The table lists maximum atomic spin moment and maximum gap near the Fermi level for 7 point defects in crystals that contain molybdenum, calculated with r2SCAN in the unnamed code.

| crystal | crystal structure | defect | max. spin moment of an atom (μB) | max. gap near the Fermi level (eV) |
|---|---|---|---|---|
| MoBiF6 | R-3 | Bi-on-Mo antisite, cell of 32 atoms | 1.974 | 2.35 |
| W2MoS6 | – | Mo-on-S antisite (next to 2 Mo and 1 W), sheet, cell of 27 atoms | 1.666 | 0.66 |
| Ba3SrMo4O16 | P1 | Mo vacancy (site 3 of 4), cell of 23 atoms | 0.907 | 1.35 |
| CaMo2PbO8 | I-4 | Mo vacancy (site 2 of 2), cell of 23 atoms | 0.800 | 1.30 |
| ZnMoO4 | P2/c | Cu-doped, cell of 24 atoms | 0.702 | 0.74 |
| WMoO6 | P4cc | Mo vacancy, cell of 31 atoms | 0.323 | 0.38 |
| MoSe2 | – | 12.5% P, sheet | 0.232 | 0.56 |

Of all entries, the Bi-on-Mo antisite in MoBiF6 reaches the largest maximum gap near the Fermi level, 2.35 eV, while the Mo vacancy in WMoO6 has the smallest maximum gap near the Fermi level, 0.38 eV. On the whole, the maximum gap near the Fermi level is larger for crystals whose maximum atomic spin moment is larger. The tendency fails for the Mo-on-S antisite in W2MoS6 compared with the Mo vacancy in CaMo2PbO8. Its maximum atomic spin moment is larger (1.666 μB against 0.800 μB), but its maximum gap near the Fermi level is smaller (0.66 eV against 1.30 eV).